Computed values of minimum direct gap, electron affinity, ionisation energy and layer spacing for sheets that contain molybdenum

The table below lists the minimum direct gap, electron affinity, ionisation energy and layer spacing of 7 sheets that contain molybdenum. All values were calculated with r2SCAN+D3(BJ) using the unnamed plane-wave code.

| crystal | form | minimum direct gap (eV) | electron affinity (eV) | ionisation energy (eV) | layer spacing (Å) |
|---|---|---|---|---|---|
| WMoO4 | 2 layers | 1.76 | 5.496 | 6.545 | 4.9971 |
| CdMoTeO6 | 2 layers | 3.58 | 4.814 | 8.291 | 9.0512 |
| MoS2 | 3 layers | 1.76 | 4.372 | 5.540 | 6.1834 |
| Mo5Te2Se8 | 2 layers | 1.42 | 3.917 | 5.172 | 6.6836 |
| WMoSe2S2 | 5 layers | 1.47 | 4.167 | 5.199 | 6.3950 |
| MoSeS | 4 layers | 1.58 | 4.178 | 5.305 | 6.4292 |
| WMoTe2S2 | 2 layers | 1.17 | 4.062 | 5.087 | 6.9094 |

The minimum direct gap tends to be larger where the ionisation energy is higher. The minimum direct gap ranges from 1.17 eV for WMoTe2S2 to 3.58 eV for CdMoTeO6.